### Calculated band gaps of crystals that contain aluminium

The table lists the calculated band gaps of 12 crystals that contain aluminium, obtained at the GLLB-SC level with GPAW 26.7.0. The atomic positions and cells came from an earlier relaxation with PBEsol. No calculation was needed for the mean atomic mass, which followed from each formula.

| crystal | structure | mean atomic mass (u) | band gap (eV) |
|---|---|---|---|
| Cs2AlAgF6 | Fm-3m | 51.5 | 7.1 |
| AlGaO3 | P2_1 | 28.9 | 6.7 |
| AlInO3 | R32 | 38.0 | 4.9 |
| Ga3AlN4 | P-43m | 36.5 | 3.8 |
| AlGa7N8 | P3m1 | 39.2 | 3.5 |
| Al2In2AsP3 | Fmm2 | 56.4 | 2.4 |
| Al4GaInP6 | P3m1 | 39.9 | 2.1 |
| AlInCu2Se4 | I-4 | 73.1 | 1.4 |
| AlInAs2 | R3m | 72.9 | 1.4 |
| Al2BAs3 | Imm2 | 48.3 | 1.3 |
| Al2SbP | P-4m2 | 51.7 | 1.3 |
| GaAlSb2 | R3m | 85.1 | 0.7 |

Crystals with a higher mean atomic mass mostly had a smaller band gap. The tendency did not hold for Cs2AlAgF6 and Ga3AlN4. Although Cs2AlAgF6 had the higher mean atomic mass, 51.5 u against 36.5 u, its band gap was larger (7.1 eV against 3.8 eV). The comparison of Al2In2AsP3 with Al2BAs3 turned up a further case. The mean atomic mass of Al2In2AsP3 was higher (56.4 u versus 48.3 u), and yet the band gap of Al2In2AsP3 was larger (2.4 eV versus 1.3 eV).